We calculated the volume per atom and formation energy of 11 crystals of space group R3m. The method was MS0, and the program was VASP. The results are in the table.

| crystal | volume per atom (Å³) | formation energy (eV/atom) |
|---|---|---|
| Ga2In2Sb3As | 30.38 | -0.12 |
| ZrPbPI | 30.34 | -0.50 |
| BaZrPI | 29.58 | -1.14 |
| SrZrPI | 27.79 | -1.11 |
| In7As3P4 | 27.05 | -0.25 |
| CaZrPI | 25.87 | -1.11 |
| GeSnSeS | 23.89 | -0.23 |
| Ga2In2AsP3 | 23.82 | -0.30 |
| Zn2HgS3 | 21.75 | -0.56 |
| MgZn2S3 | 20.69 | -1.08 |
| Ga2In2AsN3 | 16.15 | -0.03 |

The formation energy was highest for Ga2In2AsN3 (-0.03 eV/atom) and lowest for BaZrPI (-1.14 eV/atom). No clear pattern connected volume per atom with formation energy among these crystals. The mean formation energy was -0.17 eV/atom for the 4 crystals that contain indium. It was -0.82 eV/atom for all other crystals.